# Calculated electronic permittivity and effective hole mass of crystals that contain carbon

For 6 crystals that contain carbon, electronic permittivity and effective hole mass were calculated with r2SCAN+D3(BJ) in the unnamed code and are tabulated below.

| crystal | electronic relative permittivity | hole mass (mₑ) |
|---|---|---|
| GeSiC2 (P-6m2) | 7.7 | 0.540 |
| SiC (P6_3mc) | 6.6 | 0.604 |
| As2TeH4C (P2_1/c) | 4.2 | 3.759 |
| GeC (P3m1) | 7.5 | 0.441 |
| CuSeCN (P6_3mc) | 4.6 | 0.566 |
| SiCN2 (Pmn2_1) | 5.1 | 0.583 |

Broadly, a crystal with a higher electronic permittivity has a smaller effective hole mass. Compared with CuSeCN, SiC has a higher electronic permittivity (6.6, 4.6) and still a larger effective hole mass (0.604 mₑ, 0.566 mₑ). Of all entries, GeSiC2 has the highest electronic permittivity, at 7.7, and As2TeH4C the lowest, at 4.2.